The table lists net spin moment per atom and volume per atom for 12 crystals of four elements, calculated with PBE in VASP. Calculations of this kind leave open whether each crystal can be made. Some of them exist only on paper.

| crystal | net moment per atom (μB) | volume per atom (Å³) |
|---|---|---|
| Ta3Al2CoC (Fd-3m) | 0.00 | 14.0 |
| Li8ZnFeGe3 (R3c) | 0.22 | 15.1 |
| Fe3Co4Ni2Sn3 (P-3m1) | 1.18 | 13.5 |
| Ti2CrNiO6 (R3) | 0.40 | 10.2 |
| Fe4CoB2As (I4/mcm) | 0.89 | 10.0 |
| Ta6V3Ni3C2 (Imm2) | 0.00 | 13.7 |
| Sc2CrFeB4 (Pmmn) | 0.00 | 11.4 |
| Zr8CdCoPd2 (P4/mmm) | 0.06 | 20.4 |
| Mn2ZnCdTe4 (R3m) | 1.25 | 32.5 |
| CoNi2TeO6 (R3) | 0.30 | 10.8 |
| Ca4Fe2NiC5 (C2/m) | 0.00 | 16.0 |
| HfNi2SnO6 (R3) | 0.40 | 11.5 |

Mean net spin moment per atom: 0.00 μB for the 3 crystals that contain carbon, 0.52 μB for the rest. Within these crystals, net spin moment per atom says little about volume per atom.